## Crystals of two elements: minimum direct gap and mean nearest-neighbour distance

This table lists 8 crystals of two elements with their minimum direct gap and mean nearest-neighbour distance. All values were calculated with LDA in CP2K 2026.2.

| crystal | structure | minimum direct gap (eV) | mean nearest-neighbour distance (Å) |
|---|---|---|---|
| GeC | zinc blende | 4.736 | 1.95 |
| CsBr | rock salt | 4.370 | 3.53 |
| MgSe | rock salt | 2.346 | 2.72 |
| V2O5 | P2_1/m | 1.688 | 1.69 |
| ZrI4 | P2/c | 1.676 | 2.75 |
| Sn3N4 | Fd-3m | 0.970 | 2.10 |
| SiGe | P2_1/m | 0.598 | 2.35 |
| CrSi2 | P6_422 | 0.531 | 2.43 |

The largest mean nearest-neighbour distance in the table belongs to CsBr, at 3.53 Å, and the smallest to V2O5, at 1.69 Å. Knowing the minimum direct gap of a crystal here says little about its mean nearest-neighbour distance. For V2O5 the minimum direct gap is 1.688 eV, for ZrI4 it is 1.676 eV, almost the same. The mean nearest-neighbour distance differs clearly, with 1.69 Å for V2O5 and 2.75 Å for ZrI4.